### Maximum atomic spin moment, volume per atom and degree of spin polarisation near the Fermi level of crystals of space group Cmmm that contain nickel

For 7 crystals of space group Cmmm that contain nickel, the maximum atomic spin moment, volume per atom and degree of spin polarisation near the Fermi level were calculated with PBE in GPAW 26.7.0, and the table gathers the results. One column stands apart: the mean atomic mass follows from the composition, not from the calculations. Densities from PBE are usually slightly too low, because the calculated volumes are slightly larger than measured.

```json
[
  {"crystal": "Fe2Ni3Pt3", "max. spin moment of an atom (μB)": 3.1, "volume per atom (Å³)": 13.18, "degree of spin polarisation (%)": 55, "mean atomic mass (u)": 109},
  {"crystal": "Fe4Co3Ni", "max. spin moment of an atom (μB)": 2.8, "volume per atom (Å³)": 11.59, "degree of spin polarisation (%)": 69, "mean atomic mass (u)": 57},
  {"crystal": "Fe3Co2Ni", "max. spin moment of an atom (μB)": 2.8, "volume per atom (Å³)": 11.58, "degree of spin polarisation (%)": 72, "mean atomic mass (u)": 57},
  {"crystal": "Fe2NiPt", "max. spin moment of an atom (μB)": 2.7, "volume per atom (Å³)": 12.83, "degree of spin polarisation (%)": 47, "mean atomic mass (u)": 91},
  {"crystal": "Fe2CoNi", "max. spin moment of an atom (μB)": 2.6, "volume per atom (Å³)": 11.40, "degree of spin polarisation (%)": 58, "mean atomic mass (u)": 57},
  {"crystal": "TaNiO4", "max. spin moment of an atom (μB)": 0.9, "volume per atom (Å³)": 11.00, "degree of spin polarisation (%)": 18, "mean atomic mass (u)": 51},
  {"crystal": "Ni3Pt", "max. spin moment of an atom (μB)": 0.8, "volume per atom (Å³)": 12.28, "degree of spin polarisation (%)": 71, "mean atomic mass (u)": 93}
]
```

A higher mean atomic mass generally goes with a larger volume per atom here, although individual crystals may not follow it. Ni3Pt and Fe2NiPt do not fit the pattern. The mean atomic mass of Ni3Pt, 93 u, is higher than that of Fe2NiPt, 91 u, but its volume per atom is smaller: 12.28 Å³ versus 12.83 Å³. Across the table, volumes per atom run from 11.00 Å³ for TaNiO4 to 13.18 Å³ for Fe2Ni3Pt3.